# Minimum direct gaps of crystals of space group R3m

Here we look at 10 crystals of space group R3m. Their minimum direct gaps were calculated with rSCAN in VASP and are given in the table. All structures used here had first been relaxed with PBEsol. The mean atomic mass in the table is not a result of the calculations. It follows directly from the formula.

```json
[
  {"crystal": "AgBiTeSe", "minimum direct gap (eV)": 1.0, "mean atomic mass (u)": 130.86},
  {"crystal": "MgPbSeS", "minimum direct gap (eV)": 1.6, "mean atomic mass (u)": 85.63},
  {"crystal": "Mg2Zn2CdSe5", "minimum direct gap (eV)": 1.6, "mean atomic mass (u)": 68.66},
  {"crystal": "Ga3In2P5", "minimum direct gap (eV)": 1.2, "mean atomic mass (u)": 59.37},
  {"crystal": "MgZn4Se2S3", "minimum direct gap (eV)": 2.3, "mean atomic mass (u)": 53.99},
  {"crystal": "ZrTiSn2O6", "minimum direct gap (eV)": 2.4, "mean atomic mass (u)": 47.25},
  {"crystal": "Mg2Zn2CdS5", "minimum direct gap (eV)": 2.3, "mean atomic mass (u)": 45.21},
  {"crystal": "Si9Ge5", "minimum direct gap (eV)": 1.4, "mean atomic mass (u)": 43.99},
  {"crystal": "Mg2Zn2CdO5", "minimum direct gap (eV)": 1.0, "mean atomic mass (u)": 37.18},
  {"crystal": "YSc2Al2N5", "minimum direct gap (eV)": 1.7, "mean atomic mass (u)": 30.28}
]
```

The series Mg2Zn2CdO5 1.0 eV, Mg2Zn2CdS5 2.3 eV, Mg2Zn2CdSe5 1.6 eV swaps one element for the next one down its group, and the minimum direct gap goes up at some steps and down at others. In this table the mean atomic mass and the minimum direct gap are not related in any clear way. Taking only the 3 crystals that contain sulfur, we get a mean minimum direct gap of 2.1 eV. The other crystals give 1.5 eV.